## Carbon interstitials with their computed defect formation energy and maximum shift of a host atom

Here you will find 14 carbon interstitials with their defect formation energy and maximum shift of a host atom, each value calculated using SevenNet-l3i5 as implemented in SevenNet 0.13.0.

| crystal | crystal structure | defect | defect formation energy (eV) | max. shift of a host atom (Å) |
|---|---|---|---|---|
| Ru | fcc | C interstitial, cell of 28 atoms | 1.03 | 0.11 |
| MoSi2 | I4/mmm | C interstitial, cell of 28 atoms | 2.57 | 0.17 |
| Re2C | P6_3/mmc | C interstitial, cell of 25 atoms | 2.54 | 0.20 |
| Zr2W2C3 | R3m | C interstitial, cell of 29 atoms | -0.26 | 0.23 |
| RuSi | CsCl type | C interstitial, cell of 33 atoms | 2.75 | 0.35 |
| Hf2Ti2C3N | R-3m | C interstitial, cell of 33 atoms | 3.50 | 0.38 |
| AlMo3 | Pm-3n | C interstitial, cell of 33 atoms | 2.29 | 0.40 |
| BaB6 | R-3m | C interstitial, +3% biaxial strain in the (111) plane, cell of 29 atoms | 2.82 | 0.45 |
| LuYB4C4 | P4/m | C interstitial, cell of 41 atoms | 3.22 | 0.74 |
| TiC | zinc blende | C interstitial, cell of 55 atoms | 0.66 | 0.76 |
| ZrMoN2 | P-6m2 | C interstitial, cell of 33 atoms | 0.32 | 1.14 |
| ZrHf3N4 | I4/mmm | C interstitial, cell of 33 atoms | 3.31 | 1.46 |
| Ge3C | P2/m | C interstitial, cell of 33 atoms | -0.60 | 1.54 |
| Mg2BiO4 | spinel | C interstitial, cell of 29 atoms | -0.19 | 1.56 |

Of all entries, the C interstitial in Hf2Ti2C3N has the highest defect formation energy (3.50 eV) and the C interstitial in Ge3C has the lowest defect formation energy (-0.60 eV). The maximum shift of a host atom does not appear to depend in any clear way on the defect formation energy for these crystals.